Table of mean nearest-neighbour distance, Young's modulus and transverse speed of sound for crystals of space group R-3

The table lists 7 crystals of space group R-3 with their mean nearest-neighbour distance, Young's modulus and transverse speed of sound. Every value comes from my PBE calculations in VASP 6.6.1.

| crystal | mean nearest-neighbour distance (Å) | Young's modulus (GPa) | transverse speed of sound (km/s) |
|---|---|---|---|
| ZnGeCl6 | 2.3680 | 36.0 | 2.097 |
| CaSnBi2O6 | 2.1816 | 108.6 | 2.472 |
| Lu2O3 | 2.1775 | 187.3 | 2.853 |
| TaAg2SbO6 | 2.0890 | 209.3 | 3.122 |
| Y2ScAlO6 | 2.0057 | 196.2 | 3.957 |
| Li2TaNbO6 | 1.9982 | 240.4 | 4.097 |
| LaScB2O6 | 1.5702 | 131.0 | 3.438 |

Of all the crystals here, ZnGeCl6 has the largest mean nearest-neighbour distance, 2.3680 Å, and LaScB2O6 the smallest mean nearest-neighbour distance, 1.5702 Å. As far as I can see, transverse speed of sound tends to drop as mean nearest-neighbour distance rises in this set. One case that goes against this is Y2ScAlO6 and LaScB2O6: Y2ScAlO6 has the larger mean nearest-neighbour distance of the two (2.0057 Å against 1.5702 Å), yet its transverse speed of sound of 3.957 km/s is higher than the 3.438 km/s of LaScB2O6. Keep in mind that a calculation like this does not show whether each crystal can be made, and a few exist only on paper.